Below are 9 crystals that contain antimony with their estimated Vickers hardness and Poisson's ratio. The values were calculated with AM05, using SIESTA.

```
crystal       structure  estimated Vickers hardness (GPa)  Poisson's ratio
InSb        zinc blende                               3.2             0.28
AlSb           wurtzite                               4.4             0.27
Al2SbP            P-4m2                               5.5             0.26
Ga2InSb3           Imm2                               4.2             0.25
AlGaIn2Sb4        P-42m                               3.6             0.25
GaAlSb2             R3m                               4.7             0.25
GaSb           wurtzite                               4.7             0.24
Ga2SbP            P-4m2                               5.9             0.24
BSb            wurtzite                              13.1             0.16
```

The Poisson's ratio ranges from 0.16 for BSb to 0.28 for InSb. On the whole, the Poisson's ratio is lower where the estimated Vickers hardness is higher.

Not every pair follows the tendency. AlSb has a higher estimated Vickers hardness than AlGaIn2Sb4 (4.4 GPa against 3.6 GPa), yet its Poisson's ratio of 0.27 is higher than the 0.25 of AlGaIn2Sb4. Along BSb 0.16, AlSb 0.27, GaSb 0.24, where only one element moves down a group, the Poisson's ratio does not change in one direction.